For 15 crystals that contain caesium we list here the minimum direct gaps, which were obtained from calculations with mBJ, carried out in VASP. Before these calculations were made, the structures had been relaxed with a different method, PBE. Unlike the other columns, the mean atomic mass requires no calculation of this kind, since it is fixed by the formula alone.

```json
[
  {"crystal": "CsAlH4 (I-4m2)", "mean atomic mass (u)": 27.32, "minimum direct gap (eV)": 6.7},
  {"crystal": "CsAlH4 (Pnma)", "mean atomic mass (u)": 27.32, "minimum direct gap (eV)": 7.1},
  {"crystal": "Cs2NaGaF6 (Fm-3m)", "mean atomic mass (u)": 47.25, "minimum direct gap (eV)": 8.9},
  {"crystal": "CsNaF2 (R-3m)", "mean atomic mass (u)": 48.47, "minimum direct gap (eV)": 7.3},
  {"crystal": "Cs2KGaF6 (Fm-3m)", "mean atomic mass (u)": 48.86, "minimum direct gap (eV)": 9.0},
  {"crystal": "Cs2RbGaF6 (Fm-3m)", "mean atomic mass (u)": 53.50, "minimum direct gap (eV)": 8.9},
  {"crystal": "CsZr2BiO6 (P4/mmm)", "mean atomic mass (u)": 62.03, "minimum direct gap (eV)": 3.7},
  {"crystal": "Cs2GaTlF6 (Fm-3m)", "mean atomic mass (u)": 65.39, "minimum direct gap (eV)": 6.6},
  {"crystal": "CsPbF3 (I4/mcm)", "mean atomic mass (u)": 79.42, "minimum direct gap (eV)": 4.4},
  {"crystal": "CsPbF3 (cubic perovskite)", "mean atomic mass (u)": 79.42, "minimum direct gap (eV)": 4.2},
  {"crystal": "CsAgO (I4/mmm)", "mean atomic mass (u)": 85.59, "minimum direct gap (eV)": 2.6},
  {"crystal": "CsAlTeSe (Fmmm)", "mean atomic mass (u)": 91.62, "minimum direct gap (eV)": 3.2},
  {"crystal": "CsBiO2 (R-3m)", "mean atomic mass (u)": 93.47, "minimum direct gap (eV)": 2.4},
  {"crystal": "Cs2CdAu4S4 (Ibam)", "mean atomic mass (u)": 117.67, "minimum direct gap (eV)": 3.1},
  {"crystal": "Cs4PbI6 (R-3c)", "mean atomic mass (u)": 136.39, "minimum direct gap (eV)": 4.1}
]
```

Comparing the minimum direct gap with the mean atomic mass, one finds that a larger minimum direct gap goes with a lower mean atomic mass in most of the table. A departure from this tendency is seen for Cs4PbI6 and CsAgO. Of the two, Cs4PbI6 has the larger minimum direct gap, 4.1 eV compared with 2.6 eV, whereas its mean atomic mass, 136.39 u, is higher than the 85.59 u of CsAgO.

The 4 crystals that contain gallium have a mean minimum direct gap of 8.3 eV, whereas the others average 4.4 eV. Moving down a group of the periodic table, with all else kept the same, the minimum direct gap does not change in one direction: Cs2NaGaF6 8.9 eV, Cs2KGaF6 9.0 eV, Cs2RbGaF6 8.9 eV.